Films that contain nitrogen: band gap, mean nearest-neighbour distance and surface energy

The values in this table are calculated band gap, mean nearest-neighbour distance and surface energy for 11 films that contain nitrogen, obtained with HSE06 as implemented in the unnamed plane-wave code.

```
crystal         crystal structure    film  band gap (eV)  mean nearest-neighbour distance (Å)  surface energy (J/m²)
MgZn2N2(10-11)              P-3m1   7.7 Å          1.440                               2.0695                  1.061
ZnAlNO(100)                Pca2_1  13.7 Å          3.008                               1.8360                  1.630
GeN2(001)                    Pa-3   9.4 Å          2.372                               1.6128                  1.825
CdCN2(11-20)                 R-3m   5.3 Å          3.326                               1.4672                  0.471
ZnCN2(110)                  I-42d  15.5 Å          4.440                               1.4015                  0.341
CdSiN2(010)                Pna2_1  16.7 Å          2.682                               1.8467                  1.830
Ba3ZnN2O(110)              P4/mmm  14.4 Å          1.257                               2.2654                  0.346
Mg3N2(10-10)             P6_3/mmc   9.0 Å          1.245                               2.0397                  1.375
Mg2SbN3(110)               Cmc2_1  15.4 Å          2.437                               1.9815                  1.762
TaZn2N3(100)               Cmc2_1   4.9 Å          3.168                               1.9167                  1.054
Zn2GaNO2(100)              Cmc2_1  14.4 Å          2.770                               1.9145                  0.819
```

Where the mean nearest-neighbour distance is larger, the band gap is mostly smaller. The tendency does not hold for TaZn2N3(100) and GeN2(001). Although the mean nearest-neighbour distance of TaZn2N3(100), 1.9167 Å, is larger than that of GeN2(001), 1.6128 Å, its band gap of 3.168 eV is larger than the 2.372 eV of GeN2(001).